Using MACE and MACE-MPA-0, I worked out the Young's modulus, bulk modulus and elastic constant C13 of 8 crystals that contain zinc. The results are gathered in the table.

<table>
<tr><th>crystal</th><th>Young's modulus (GPa)</th><th>bulk modulus (GPa)</th><th>C13 (GPa)</th></tr>
<tr><td>BaCaZn2Ge2 (P-6m2)</td><td>64</td><td>44</td><td>28</td></tr>
<tr><td>ZnSiSb2 (R3m)</td><td>38</td><td>45</td><td>28</td></tr>
<tr><td>ZnSiS3 (R3c)</td><td>33</td><td>57</td><td>15</td></tr>
<tr><td>Zn6TeSe2S3 (P3m1)</td><td>66</td><td>57</td><td>33</td></tr>
<tr><td>ZnSe (wurtzite)</td><td>68</td><td>59</td><td>33</td></tr>
<tr><td>Zn4CdS5 (I-4m2)</td><td>72</td><td>66</td><td>56</td></tr>
<tr><td>Ti2Zn (P6_3/mmc)</td><td>148</td><td>111</td><td>60</td></tr>
<tr><td>Mg2ZnHgO4 (P4mm)</td><td>105</td><td>117</td><td>93</td></tr>
</table>

Of all the crystals in the table, Mg2ZnHgO4 has the highest elastic constant C13, 93 GPa. The lowest elastic constant C13, 15 GPa, belongs to ZnSiS3. I see a general tendency for the elastic constant C13 to be higher when the Young's modulus is higher. It is a tendency, not a law. The tendency does not hold for Ti2Zn compared with Mg2ZnHgO4. Although the Young's modulus of Ti2Zn is higher (148 GPa against 105 GPa), its elastic constant C13, 60 GPa, is lower than the 93 GPa of Mg2ZnHgO4. Whether each of these crystals can be made is not something these calculations reveal, and some of them are known only on paper.